Nitrogen vacancies in crystals that contain nitrogen: maximum shift of a host atom and defect formation energy

This table covers 14 nitrogen vacancies in crystals that contain nitrogen. Its columns give the maximum shift of a host atom and defect formation energy. The numbers come from PET-OMat-S calculations run in UPET 0.3.1.

```
crystal,crystal structure,defect,max. shift of a host atom (Å),defect formation energy (eV)
Al2In2P3N,P3m1,"N vacancy, cell of 31 atoms",0.47,0.603
AlIn3N4,Pm,"N vacancy (site 3 of 4), cell of 31 atoms",0.31,1.622
TaNbN2,P-3m1,"N vacancy (next to 3 Nb and 3 Ta), cell of 31 atoms",0.04,2.077
GaN,wurtzite,"N vacancy, +3.6% biaxial strain in the (0001) plane, cell of 35 atoms",0.08,2.794
Hf3Si3N8,R3,"N vacancy (next to 1 Si), cell of 27 atoms",0.50,3.053
ScGaN2,R-3m,"N vacancy, cell of 27 atoms",0.08,3.082
Hf2TiCN2,P-3m1,"N vacancy, cell of 23 atoms",0.11,3.135
ZrNCl,–,"N vacancy, sheet, cell of 23 atoms",0.11,3.147
Sc3AlN4,R-3m,"N vacancy (next to 3 Al and 3 Sc), cell of 31 atoms",0.10,3.386
Ho3ScN4,Pm-3m,"N vacancy (next to 6 Ho), cell of 31 atoms",0.07,3.519
Nb2CN,Imm2,"N vacancy, cell of 31 atoms",0.04,3.773
TaNb2N3,Amm2,"N vacancy (next to 2 Nb and 4 Ta), cell of 29 atoms",0.02,3.877
Sc2AlN3,P-3m1,"N vacancy (next to 6 Sc), cell of 23 atoms",0.04,4.086
ScAl5N6,R3,"N vacancy (site 1 of 4), cell of 23 atoms",0.02,4.595
```

The defect formation energy hardly differs between the N vacancy in Hf3Si3N8 (3.053 eV) and the N vacancy in ScGaN2 (3.082 eV). The maximum shift of a host atom differs clearly: 0.50 Å for the N vacancy in Hf3Si3N8, 0.08 Å for the N vacancy in ScGaN2. Now compare the defect formation energy with the maximum shift of a host atom. Crystals with a higher defect formation energy mostly have a smaller maximum shift of a host atom. This is a tendency, not a strict rule. The trend has exceptions, and the N vacancy in ZrNCl and the N vacancy in TaNbN2 are one example. The N vacancy in ZrNCl has a higher defect formation energy than the N vacancy in TaNbN2 (3.147 eV versus 2.077 eV). Still, the maximum shift of a host atom of the N vacancy in ZrNCl is larger (0.11 Å versus 0.04 Å).